What follows are calculated maximum shift of a host atom and defect formation energy for 13 point defects in crystals that contain sulfur. I did the calculations in CP2K at the LDA level.

| crystal | crystal structure | defect | max. shift of a host atom (Å) | defect formation energy (eV) |
|---|---|---|---|---|
| ZnAl2S4 | spinel | Al vacancy, cell of 27 atoms | 0.13 | 6.419 |
| MgZn2S3 | P3m1 | Zn vacancy (site 2 of 2), cell of 23 atoms | 0.21 | 4.398 |
| Cd4Hg2Se3S3 | Cm | Cd vacancy (site 4 of 4), cell of 23 atoms | 0.29 | 3.233 |
| SnS2 | CdI2 type | S-on-Sn antisite, +1% biaxial strain in the (0001) plane, cell of 27 atoms | 0.09 | 3.169 |
| TiSeS | P3m1 | Se interstitial, cell of 28 atoms | 0.41 | 2.576 |
| Hg2SeS | P-4m2 | Hg-on-S antisite, cell of 32 atoms | 0.28 | 2.074 |
| Ge2TeS | Pm | S vacancy, cell of 31 atoms | 2.55 | 2.051 |
| AgBiS2 | R-3m | Ag interstitial, cell of 29 atoms | 0.44 | 1.889 |
| Pb5TeS4 | I4/m | Te-on-S antisite, cell of 30 atoms | 0.19 | 0.657 |
| TiSnS4 | P3m1 | S interstitial, cell of 25 atoms | 1.09 | 0.544 |
| ZnHg2Te2S | Imm2 | Te-on-S antisite, cell of 30 atoms | 0.28 | 0.411 |
| Pb2SeS | R-3m | Se-on-S antisite, cell of 28 atoms | 0.06 | 0.222 |
| TiSnSe2S2 | P3m1 | S-on-Se antisite (next to 3 Ti), cell of 24 atoms | 0.04 | -0.397 |

I looked for a trend between defect formation energy and maximum shift of a host atom, but the values look scattered. Take the Hg-on-S antisite in Hg2SeS and the S vacancy in Ge2TeS: the defect formation energy hardly differs (2.074 eV against 2.051 eV), while the maximum shift of a host atom goes from 0.28 Å to 2.55 Å. The maximum shift of a host atom ranges from 0.04 Å for the S-on-Se antisite in TiSnSe2S2 up to 2.55 Å for the S vacancy in Ge2TeS. All defects here are neutral. I computed their energies with atoms exchanged with the pure elements.